# Table of effective hole mass, minimum optical phonon frequency, elastic constant C44 and volume per atom for crystals that contain magnesium

Using VASP with PBEsol, we computed the effective hole mass, minimum optical phonon frequency, elastic constant C44 and volume per atom of 14 crystals that contain magnesium. The results are listed in the table.

| crystal | structure | hole mass (mₑ) | min. optical phonon at Γ (cm⁻¹) | C44 (GPa) | volume per atom (Å³) |
|---|---|---|---|---|---|
| Mg4SnN4 | P-43m | 2.23 | 190.70 | 77.4 | 13.077 |
| Mg2SeS | R-3m | 0.40 | 136.09 | 49.8 | 18.756 |
| MgCdO2 | I-42d | 0.82 | 96.32 | 51.2 | 13.876 |
| MgZn5O6 | R3 | 0.57 | 93.84 | 37.3 | 11.857 |
| MgIn2O4 | spinel | 1.37 | 82.68 | 71.9 | 12.816 |
| SrMg2Sb2 | P-3m1 | 0.24 | 74.69 | 29.6 | 29.707 |
| Mg4ZnCdO6 | P-3m1 | 1.23 | 73.11 | 76.1 | 10.012 |
| MgSiAs2 | I-42d | 0.22 | 71.05 | 41.0 | 23.383 |
| MgGeAs2 | I-42d | 0.13 | 62.50 | 36.3 | 24.644 |
| Mg2ZnTe3 | I-4m2 | 0.33 | 44.20 | 18.6 | 31.516 |
| Mg3HgS4 | P-4m2 | 0.63 | 38.25 | 26.3 | 23.225 |
| Mg6TeSe3S2 | P3m1 | 0.47 | 25.94 | 12.1 | 25.951 |
| Mg3Zn2CdTe6 | P3m1 | 0.33 | 15.95 | 11.8 | 31.677 |
| SrMgSe2 | P4/mmm | 0.30 | −48.14 | 24.0 | 25.715 |

When the crystals were compared, those with a larger volume per atom mostly had a lower elastic constant C44. An exception to this was MgCdO2: its volume per atom (13.876 Å³) was larger than that of MgZn5O6 (11.857 Å³), but its elastic constant C44 (51.2 GPa) was higher than that of MgZn5O6 (37.3 GPa). Another exception was SrMg2Sb2 compared with SrMgSe2. With 29.707 Å³, SrMg2Sb2 had the larger volume per atom (against 25.715 Å³ for SrMgSe2), yet we obtained a higher elastic constant C44 for SrMg2Sb2, 29.6 GPa against 24.0 GPa. The mean elastic constant C44 was 14.2 GPa for the 3 crystals that contain tellurium and 47.4 GPa for the remaining ones. The elastic constant C44 ranged from 11.8 GPa for Mg3Zn2CdTe6 to 77.4 GPa for Mg4SnN4.

Some frequencies in the phonon table were listed as negative. These were imaginary frequencies, and they showed that the structure was not stable in the form we calculated.